# Crystals of three elements: formation energy and mean nearest-neighbour distance

VASP calculations at the r2SCAN level gave the formation energy and mean nearest-neighbour distance of 18 crystals of three elements shown in the table. The column of mean atomic mass is derived from the formula of each crystal rather than calculated.

| crystal | formation energy (eV/atom) | mean nearest-neighbour distance (Å) | mean atomic mass (u) |
|---|---|---|---|
| KAsF6 (R-3) | -2.644 | 1.8820 | 28.50 |
| Ta2NbN3 (P3m1) | -0.937 | 1.9710 | 82.80 |
| ZrHfO4 (Pc) | -3.846 | 2.0615 | 55.62 |
| BaTiO3 (R3m) | -3.419 | 2.0656 | 46.64 |
| Mg3Zn2O5 (Immm) | -2.448 | 2.0980 | 28.37 |
| SrMgO2 (Pnma) | -2.921 | 2.1217 | 35.98 |
| Hf2NbO6 (P-3m1) | -3.408 | 2.1679 | 60.65 |
| Ta2Nb3C5 (Immm) | -0.716 | 2.2317 | 70.07 |
| Y3Sc4N7 (R3m) | -2.081 | 2.3281 | 38.90 |
| Co2SeS (P-6m2) | -0.198 | 2.3555 | 57.22 |
| BaCaF4 (R-3m) | -4.145 | 2.4232 | 42.23 |
| NiCuSb2 (P-3m1) | -0.141 | 2.5842 | 91.44 |
| CsTe2Se6 (R-3m) | -0.093 | 2.7285 | 95.77 |
| GaAgSn (R3m) | 0.185 | 2.8026 | 98.77 |
| ScTlSe2 (I4/mcm) | -1.282 | 2.8156 | 101.82 |
| TaNb5Bi6 (Cm) | 0.302 | 2.8736 | 158.28 |
| Pb2TeSe (P3m1) | -0.444 | 3.0076 | 155.24 |
| CsSnBr3 (Pnma) | -1.471 | 3.0225 | 98.27 |

A larger mean nearest-neighbour distance usually goes together with a higher mean atomic mass in this table. The trend is broken by Y3Sc4N7 and Ta2NbN3. With 2.3281 Å, Y3Sc4N7 has a larger mean nearest-neighbour distance than Ta2NbN3 with 1.9710 Å, but the mean atomic mass of Y3Sc4N7 (38.90 u) is lower than that of Ta2NbN3 (82.80 u). Pb2TeSe and CsSnBr3 differ little in mean nearest-neighbour distance (3.0076 Å against 3.0225 Å) but clearly in mean atomic mass (155.24 u against 98.27 u). The mean nearest-neighbour distance ranges from 1.8820 Å for KAsF6 to 3.0225 Å for CsSnBr3.